The elastic constant C11, formation energy and minimum optical phonon frequency shown below for 6 crystals that contain hydrogen were calculated with PET-MAD-S 1.6+D3(BJ), with every run done in UPET 0.3.1.

| crystal | C11 (GPa) | formation energy (eV/atom) | min. optical phonon at Γ (cm⁻¹) |
|---|---|---|---|
| LiAsH6 (R-3) | 33.11 | 0.3101 | 258 |
| AgHF2 (R-3m) | 42.42 | -1.3848 | 110 |
| Rb4TiPtH12 (P-3m1) | 40.79 | -0.2492 | 51 |
| Ca2H2BrCl (P4mm) | 93.48 | -1.7244 | 108 |
| Ba3CaH8 (Pm-3m) | 59.92 | -0.6187 | 94 |
| Cs2GeH6 (Fm-3m) | 19.84 | -0.1094 | 68 |

There is a general trend for the formation energy to fall as the elastic constant C11 rises, although it does not hold for every crystal. Compare LiAsH6 and Cs2GeH6. The elastic constant C11 of LiAsH6 (33.11 GPa) is higher than that of Cs2GeH6 (19.84 GPa), but the formation energy of LiAsH6 (0.3101 eV/atom) is higher than that of Cs2GeH6 (-0.1094 eV/atom). Cs2GeH6 and Ca2H2BrCl mark the lower and upper limits of the elastic constant C11, with 19.84 GPa and 93.48 GPa respectively.